**A worked example: shear modulus and elastic constant C44 in crystals of space group I-4m2**

Each row of the table is one of 17 crystals of space group I-4m2, and the columns give the shear modulus and elastic constant C44. These values were obtained by calculation with PBEsol in Quantum ESPRESSO 7.5.

```
crystal     shear modulus (GPa)  C44 (GPa)
Ga2InAsP2                    41      53.16
ZnCd2Te3                     16      22.20
Al3AsP2                      44      56.61
AlB2N3                      222     240.03
Al2GaBiAs2                   33      39.66
Zn3Hg2Te5                    19      25.62
Ga3SbAs2                     37      46.24
AlB2As3                      76      83.71
Cd2HgTe3                     14      19.42
In5As2P3                     30      39.38
AlGa2As2N                    46      54.35
Ga3SbP2                      43      52.02
AlB2P3                       92     100.02
ZrBN2Cl                      34      16.00
LaNbSiGeO8                   52      33.43
Al2InAs2P                    36      46.28
AlIn4As5                     28      37.44
```

Scanning the elastic constant C44 column, you will find the largest value for AlB2N3, at 240.03 GPa, and the smallest for ZrBN2Cl, at 16.00 GPa. There is a tendency here, though not a strict law. A higher elastic constant C44 generally goes with a higher shear modulus. The trend breaks for Al2InAs2P and LaNbSiGeO8: Al2InAs2P has a higher elastic constant C44 (46.28 GPa, against 33.43 GPa for LaNbSiGeO8), but the shear modulus of Al2InAs2P is lower, at 36 GPa against 52 GPa. Splitting the table helps here. Crystals that contain boron, 4 in all, average 109.94 GPa in elastic constant C44, and the rest average 40.45 GPa.